### Worked example: maximum gap near the Fermi level, change in volume per atom and distance to the site's neighbours of point defects in crystals that contain arsenic

A table of 13 point defects in crystals that contain arsenic is given below, with the maximum gap near the Fermi level, change in volume per atom and distance to the site's neighbours of each. These quantities were computed with PBEsol, and VASP 6.6.1 was used for the calculations.

| crystal | crystal structure | defect | max. gap near the Fermi level (eV) | change in volume (%) | mean distance to neighbours (Å) |
|---|---|---|---|---|---|
| Al4Sb3As | Amm2 | Zn-doped, cell of 32 atoms | 0.251 | -0.529 | 2.58 |
| AlGa7As5P3 | Pm | 7.14% Si | 0.728 | 0.276 | 2.40 |
| Mg2AsCl | P3m1 | 11.1% Se, −1.2% biaxial strain in the (0001) plane | 1.105 | 0.812 | 2.53 |
| AlIn2As3 | Imm2 | Pb-doped, cell of 30 atoms | 0.231 | 3.208 | 2.75 |
| AlGa2As3 | P3m1 | 4.17% Bi | 0.411 | 1.424 | 2.63 |
| AlAs | wurtzite | Sn-doped, cell of 36 atoms | 1.065 | 1.512 | 2.66 |
| Ga3AsP2 | Cmc2_1 | 16.7% Zn | 0.891 | -0.761 | 2.37 |
| Ga2InAs2P | Imm2 | 10% S | 0.395 | 0.465 | 2.52 |
| AlInAs2 | P-4m2 | Te-doped, cell of 32 atoms | 0.552 | 2.213 | 2.79 |
| LiBeAs | P4/nmm | Se-doped, cell of 24 atoms | 0.871 | 1.012 | 2.44 |
| AlIn3As4 | P-43m | Ti-doped, cell of 32 atoms | 0.518 | -0.734 | 2.51 |
| Al5InAs3P3 | Cm | 16.7% Si | 0.659 | -0.073 | 2.45 |
| Al3Ga2As5 | R3m | In-doped, cell of 30 atoms | 0.918 | 1.446 | 2.60 |

As a rule, crystals with a larger change in volume per atom are seen to have a larger distance to the site's neighbours as well, although there are exceptions. The trend does not hold everywhere. Compared with Zn-doped Al4Sb3As, Se-doped LiBeAs has a larger change in volume per atom (1.012 % against -0.529 %), but its distance to the site's neighbours is smaller (2.44 Å against 2.58 Å).